The table below lists the basal-plane product of resistivity and mean free path and basal-plane Drude plasma energy of 18 crystals that contain vanadium, which we calculate with PBEsol in VASP. The mean atomic mass is given by the formula and is not a calculated result.

| crystal | structure | mean atomic mass (u) | basal-plane product of resistivity and mean free path (×10⁻¹⁶ Ω m²) | basal-plane Drude plasma energy (eV) |
|---|---|---|---|---|
| Nb2VN3 | P-6m2 | 46.5 | 40.331 | 1.897 |
| V2C | P-3m1 | 38.0 | 24.984 | 2.405 |
| VSe | NiAs type | 65.0 | 21.552 | 2.620 |
| HfTaVC2 | R3m | 86.9 | 19.392 | 2.655 |
| Ta2VSiC2 | I4mm | 77.5 | 18.351 | 3.011 |
| NbVN2 | P-6m2 | 43.0 | 19.806 | 3.053 |
| Ta2V2CN | P3m1 | 81.6 | 12.455 | 4.056 |
| ZrVC2 | R-3m | 41.5 | 13.183 | 4.160 |
| VWGe | I4mm | 102.5 | 9.827 | 4.494 |
| TaVSi | P3m1 | 86.7 | 11.711 | 4.555 |
| VAlC2 | R-3m | 25.5 | 11.725 | 4.971 |
| Ta3VN2 | P3m1 | 103.6 | 10.561 | 5.199 |
| TaVMoC2 | R3m | 70.4 | 8.562 | 5.221 |
| Ti2VCN2 | P3m1 | 31.1 | 8.700 | 5.275 |
| TaNbVC3 | P3m1 | 60.1 | 8.985 | 5.418 |
| TiVCN | R3m | 31.2 | 8.103 | 5.453 |
| VCr | P4/nmm | 51.5 | 5.566 | 7.313 |
| NbV | P4/nmm | 71.9 | 4.300 | 7.404 |

NbV has the highest basal-plane Drude plasma energy in the table, 7.404 eV, and Nb2VN3 has the lowest, 1.897 eV. Where the basal-plane Drude plasma energy is higher, the basal-plane product of resistivity and mean free path is mostly smaller. VAlC2 and VWGe go against this tendency: VAlC2 has the higher basal-plane Drude plasma energy (4.971 eV against 4.494 eV), yet its basal-plane product of resistivity and mean free path is larger (11.725 ×10⁻¹⁶ Ω m² against 9.827 ×10⁻¹⁶ Ω m²). Likewise, TaNbVC3 has a higher basal-plane Drude plasma energy than TaVMoC2 (5.418 eV versus 5.221 eV) and still has a basal-plane product of resistivity and mean free path that is larger, with 8.985 ×10⁻¹⁶ Ω m² against 8.562 ×10⁻¹⁶ Ω m².